Here you find 10 films with (100) faces. For each of them, the density of states near the Fermi level and work function were calculated with MS2 in GPAW 26.7.0, and the table shows the results. Before these calculations, the structures had been relaxed with another method, PBE.

| crystal | crystal structure | film | DOS within 0.2 eV of the Fermi level (states/eV per atom) | work function (eV) |
|---|---|---|---|---|
| BaSn(100) | Cmcm | 8.1 Å | 1.089 | 3.2 |
| Al4CuPt(100) | I422 | 6.1 Å | 0.442 | 4.5 |
| CoNi3Si4(100) | – | 8 Å, Si at the surface | 0.430 | 5.1 |
| CoNi3Si3Sn(100) | – | 8 Å, Sn at the surface | 0.365 | 4.8 |
| ZrPtGe2(100) | Pmn2_1 | 8.2 Å | 0.506 | 4.2 |
| ZrAl3(100) | I4/mmm | 6.0 Å | 0.669 | 4.3 |
| LiSc2Ga2(100) | P4/mbm | 6.9 Å | 1.122 | 3.5 |
| ZrTiSi2(100) | – | 8 Å, Ti at the surface | 0.509 | 3.7 |
| CoPtSiGe(100) | P2_1 | 14.4 Å | 0.512 | 4.8 |
| GaBi(100) | P4/nmm | 11.7 Å | 0.451 | 4.2 |

- The density of states near the Fermi level ranges from 0.365 states/eV per atom for CoNi3Si3Sn(100) to 1.122 states/eV per atom for LiSc2Ga2(100).
- On the whole, the work function falls as the density of states near the Fermi level rises: where the density of states near the Fermi level is higher, the work function is mostly smaller.
- CoPtSiGe(100) and GaBi(100) go against this tendency. The density of states near the Fermi level is 0.512 states/eV per atom for CoPtSiGe(100) and 0.451 states/eV per atom for GaBi(100), so it is higher for CoPtSiGe(100), but the work function of CoPtSiGe(100) is larger: 4.8 eV compared with 4.2 eV.
- Likewise, ZrAl3(100) has a higher density of states near the Fermi level than ZrTiSi2(100) (0.669 states/eV per atom and 0.509 states/eV per atom), although the work function of ZrAl3(100), 4.3 eV, is larger than the 3.7 eV found for ZrTiSi2(100).